This table gives calculated values, not measured ones: the outward shift of the neighbours, defect formation energy, maximum shift of a host atom and maximum atomic spin moment of 11 oxygen vacancies, obtained with PBEsol in the unnamed code.

```
crystal,crystal structure,defect,mean outward shift of neighbours (Å),defect formation energy (eV),max. shift of a host atom (Å),max. spin moment of an atom (μB)
NbVO5,Cm,"O vacancy (next to 1 Nb and 2 V), cell of 27 atoms",-0.023,2.478,2.530,0.6
LaFeBi2O6,R3,"O vacancy (4-fold site), cell of 29 atoms",-0.036,3.456,0.763,3.5
Mg2V2O7,C2/m,"O vacancy (4-fold site), cell of 32 atoms",0.227,4.456,0.621,0.5
MgCoO2,Pc,"O vacancy (next to 3 Co and 1 Mg), cell of 31 atoms",-0.155,4.051,0.310,2.1
Fe2TeSO8F2,C2,"O vacancy (site 3 of 4), cell of 27 atoms",-0.021,2.466,0.286,3.7
MgMnTeO6,P312,"O vacancy, cell of 26 atoms",0.061,2.819,0.263,2.5
Th2CeO6,Immm,"O vacancy (next to 2 Ce and 2 Th), cell of 35 atoms",0.143,4.478,0.201,0.5
Hf2TiVO8,P2/m,"O vacancy (next to 2 Hf and 1 V), cell of 23 atoms",0.076,5.557,0.159,1.3
LiMg6MnO8,P4/mmm,"O vacancy (next to 2 Li and 4 Mg), cell of 31 atoms",0.122,5.952,0.140,3.6
Li2V2MnFeO8,C2/m,"O vacancy (next to 1 Fe, 1 Li and 1 V), cell of 41 atoms",0.018,5.286,0.135,3.8
V2O3,R-3c,"O vacancy, cell of 39 atoms",-0.046,5.402,0.067,0.9
```

The O vacancy in NbVO5 has the largest maximum shift of a host atom in the table, at 2.530 Å, and the O vacancy in V2O3 the smallest, at 0.067 Å. The table shows a tendency for the defect formation energy to decrease as the maximum shift of a host atom increases. The O vacancy in LaFeBi2O6 departs from this tendency: its maximum shift of a host atom is larger than that of the O vacancy in Fe2TeSO8F2 (0.763 Å against 0.286 Å), yet its defect formation energy is higher (3.456 eV against 2.466 eV). All defects carry no charge. Their energies assume that atoms are exchanged with the pure elements.